Densities of states near the Fermi level in a set of crystals that contain vanadium

We calculated the densities of states near the Fermi level of 7 crystals that contain vanadium with PBE+SOC, using GPAW 26.7.0, and the results are collected in the table. For the structures themselves we relied on a previous relaxation with PBEsol. The mean atomic mass in the table is taken from the formula rather than from the calculations.

| crystal | structure | mean atomic mass (u) | DOS within 0.2 eV of the Fermi level (states/eV per atom) |
|---|---|---|---|
| ZrVN2 | P-6m2 | 42.5 | 0.49 |
| V3Si | Pm-3n | 45.2 | 1.51 |
| VWMoSi6 | Fmm2 | 55.5 | 0.33 |
| V3Ge | Pm-3n | 56.4 | 1.49 |
| V3Sn | Pm-3n | 67.9 | 1.48 |
| VGe2Sb | R3m | 79.5 | 0.74 |
| TaVSe5 | I4mm | 89.5 | 0.67 |

Of all the crystals listed, V3Si has the highest density of states near the Fermi level (1.51 states/eV per atom) and VWMoSi6 the lowest (0.33 states/eV per atom). Between the density of states near the Fermi level and the mean atomic mass there is no clear relation in this table. With one element exchanged for its heavier group partner each time, the density of states near the Fermi level goes down throughout: V3Si 1.51 states/eV per atom, V3Ge 1.49 states/eV per atom, V3Sn 1.48 states/eV per atom.